# Calculated net spin moment per atom, formation energy and degree of spin polarisation near the Fermi level of crystals that contain boron

The table below holds 6 crystals that contain boron. Its columns give the net spin moment per atom, formation energy and degree of spin polarisation near the Fermi level. The values come from calculations with PBEsol in VASP.

```json
[
  {"crystal": "GdNi2B2C", "structure": "I4/mmm", "net moment per atom (μB)": 1.17, "formation energy (eV/atom)": -0.54, "degree of spin polarisation (%)": 11},
  {"crystal": "MnFeB2", "structure": "P2_1/m", "net moment per atom (μB)": 0.77, "formation energy (eV/atom)": -0.51, "degree of spin polarisation (%)": 53},
  {"crystal": "MnMoB2", "structure": "I-4m2", "net moment per atom (μB)": 0.42, "formation energy (eV/atom)": -0.55, "degree of spin polarisation (%)": 24},
  {"crystal": "FePtB2", "structure": "Amm2", "net moment per atom (μB)": 0.27, "formation energy (eV/atom)": -0.17, "degree of spin polarisation (%)": 16},
  {"crystal": "FeCuBC", "structure": "Amm2", "net moment per atom (μB)": 0.25, "formation energy (eV/atom)": 0.32, "degree of spin polarisation (%)": 19},
  {"crystal": "FePtB2", "structure": "Imma", "net moment per atom (μB)": 0.17, "formation energy (eV/atom)": -0.16, "degree of spin polarisation (%)": 51}
]
```

Of all crystals in the table, GdNi2B2C has the largest net spin moment per atom, at 1.17 μB. The smallest net spin moment per atom belongs to FePtB2 (Imma), at 0.17 μB. Crystals with a higher formation energy mostly have a smaller net spin moment per atom. This is a tendency, not a strict rule. One exception is GdNi2B2C against MnMoB2. GdNi2B2C has the higher formation energy (-0.54 eV/atom against -0.55 eV/atom). Yet its net spin moment per atom is larger: 1.17 μB against 0.42 μB. Compare GdNi2B2C with MnMoB2. The formation energy is almost equal, -0.54 eV/atom against -0.55 eV/atom. The net spin moment per atom, however, is 1.17 μB against 0.42 μB.